Calculated lattice parameter a and band gap of crystals with the cubic perovskite structure

Using PBEsol in the unnamed plane-wave code, we calculated the lattice parameter a and band gap of 12 crystals with the cubic perovskite structure, and the results are collected in the table below.

| crystal | a (Å) | band gap (eV) |
|---|---|---|
| LaTiO3 | 3.906 | 0.0 |
| RbHgF3 | 4.534 | 0.4 |
| CsPbI3 | 6.247 | 1.2 |
| PbZrO3 | 4.141 | 2.3 |
| SrCrO3 | 3.789 | 0.0 |
| KNbO3 | 3.987 | 1.5 |
| BaZrO3 | 4.181 | 3.2 |
| AgNbO3 | 3.950 | 1.4 |
| KCdF3 | 4.385 | 3.0 |
| SrSnSe3 | 5.240 | 0.0 |
| CaTiSe3 | 4.920 | 0.0 |
| SrNbO3 | 4.018 | 0.0 |

In this table, the lattice parameter a does not rise or fall in any consistent way with the band gap. The 3 crystals that contain strontium have a mean band gap of 0.0 eV, against 1.4 eV for the rest.